Below are gap between filled and empty levels and change in volume per atom of 7 point defects in crystals that contain bromine, all computed with PBE+D3(BJ) using Quantum ESPRESSO.

| crystal | crystal structure | defect | gap between filled and empty levels (eV) | change in volume (%) |
|---|---|---|---|---|
| Ca2H2BrCl | P4mm | Se-doped, cell of 24 atoms | 0.00 | 0.687 |
| MgBr2 | CdI2 type | 25% In, −0.5% biaxial strain in the (0001) plane | 0.00 | 2.322 |
| MgCdI2Br2 | Pmm2 | 25% Te | 0.30 | 1.302 |
| BiSBr | Pnma | 25% Pb | 0.00 | −0.089 |
| HgIBr | P-4m2 | 12.5% Te | 0.15 | −0.079 |
| AuBr | I4_1/amd | 25% Cd | 0.00 | 1.725 |
| SbBr3 | C2/m | I-doped, cell of 32 atoms | 2.16 | 1.047 |

With 2.322 %, MgBr2 with 25% In tops the table in change in volume per atom. At the bottom is BiSBr with 25% Pb, with −0.089 %. Here the gap between filled and empty levels and the change in volume per atom are not clearly related.